## Computed mean nearest-neighbour distance and formation energy for crystals of space group P2

The table that follows gathers 19 crystals of space group P2 together with their mean nearest-neighbour distance and formation energy. The values are not measured but calculated, with r2SCAN as implemented in VASP 6.6.1. I have included the mean atomic mass for reference. It is taken from the formula, not computed.

| crystal | mean nearest-neighbour distance (Å) | mean atomic mass (u) | formation energy (eV/atom) |
|---|---|---|---|
| ZnAgAuGeTe4 | 2.668 | 119 | -0.19 |
| AlCuMo2Se8 | 2.447 | 76 | -0.34 |
| ZrWSi4 | 2.563 | 65 | -0.36 |
| ZrTaWSi6 | 2.559 | 69 | -0.39 |
| AlGa2InP2N2 | 2.104 | 46 | -0.40 |
| TiTaWSi6 | 2.531 | 65 | -0.42 |
| ZrTaVSi6 | 2.540 | 55 | -0.43 |
| TiTaVSi6 | 2.515 | 50 | -0.47 |
| AlCuMo2S8 | 2.335 | 45 | -0.49 |
| AlCuMo2O8 | 1.856 | 34 | -2.18 |
| MgCdMo2O8 | 1.873 | 38 | -2.23 |
| Nb2GaInO8 | 1.935 | 42 | -2.57 |
| HfSi2SnO8 | 1.821 | 40 | -2.71 |
| HfSiGeO6 | 1.689 | 42 | -2.77 |
| Hf2GeSnO8 | 1.969 | 56 | -2.80 |
| LuTa2AlO8 | 1.934 | 58 | -3.39 |
| LuScTaNbO8 | 1.958 | 52 | -3.48 |
| ZrHfTi2O8 | 1.954 | 41 | -3.56 |
| LuYTa2O8 | 1.975 | 63 | -3.58 |

No crystal in the table exceeds ZnAgAuGeTe4 in mean nearest-neighbour distance (2.668 Å), and none falls below HfSiGeO6 (1.689 Å). By and large, mean atomic mass and mean nearest-neighbour distance move in the same direction in this table. I note an exception in LuTa2AlO8 and AlCuMo2S8. Although LuTa2AlO8 has a higher mean atomic mass (58 u) than AlCuMo2S8 (45 u), its mean nearest-neighbour distance of 1.934 Å is smaller than the 2.335 Å found for AlCuMo2S8.